## Computed density and mean nearest-neighbour distance for a set of crystals of four elements

Calculations with LDA in SIESTA provided the density and mean nearest-neighbour distance of 18 crystals of four elements, which are presented in the following table. Unlike the other columns, the mean atomic mass is not a result of the calculations but is obtained from the formula of each crystal.

| crystal | density (g/cm³) | mean nearest-neighbour distance (Å) | mean atomic mass (u) |
|---|---|---|---|
| BiSbTeSe2 (R3m) | 7.2 | 2.912 | 123 |
| Ni2Ir5Si2Ge2 (P3m1) | 14.2 | 2.469 | 116 |
| Ga4InAsP4 (R3m) | 4.6 | 2.371 | 59 |
| Ca4SiIBr3 (P-43m) | 2.9 | 2.905 | 62 |
| ZrHf2TiS8 (P2/m) | 5.2 | 2.473 | 63 |
| TiTaVSi6 (P2) | 6.2 | 2.496 | 50 |
| CsRbW4N12 (F-43m) | 6.4 | 2.111 | 62 |
| Re2Te2SeS (P3m1) | 10.0 | 2.541 | 123 |
| GeSnSe2O2 (Cmmm) | 6.1 | 2.169 | 64 |
| FeCoNi2B4 (Pm) | 7.6 | 1.932 | 34 |
| HfAg4Se2S2 (P-42_1m) | 6.8 | 2.480 | 92 |
| AlB6SbN6 (Fmm2) | 3.2 | 1.524 | 21 |
| Li4Co3NiO8 (R-3m) | 5.3 | 1.936 | 24 |
| Ca2ZrPbO6 (P4/mmm) | 5.6 | 2.210 | 47 |
| WMoP2Cl2 (P-6m2) | 6.9 | 2.475 | 69 |
| WMo2SnTe8 (P3m1) | 8.3 | 2.825 | 126 |
| NbPt2Te2Se4 (C2/m) | 8.5 | 2.586 | 117 |
| WMo3TeS7 (Pm) | 6.2 | 2.423 | 69 |

- Of all entries, BiSbTeSe2 has the largest mean nearest-neighbour distance and AlB6SbN6 the smallest mean nearest-neighbour distance, at 2.912 Å and 1.524 Å respectively.
- A positive relation between mean atomic mass and mean nearest-neighbour distance is apparent. Crystals whose mean atomic mass is higher generally have a larger mean nearest-neighbour distance, though not in every case.
- An exception is Ni2Ir5Si2Ge2. Its mean atomic mass (116 u) is higher than that of Ca4SiIBr3 (62 u), yet its mean nearest-neighbour distance, 2.469 Å, is smaller than the 2.905 Å of Ca4SiIBr3.

LDA usually gives volumes slightly smaller than measured, and therefore densities that are slightly too high.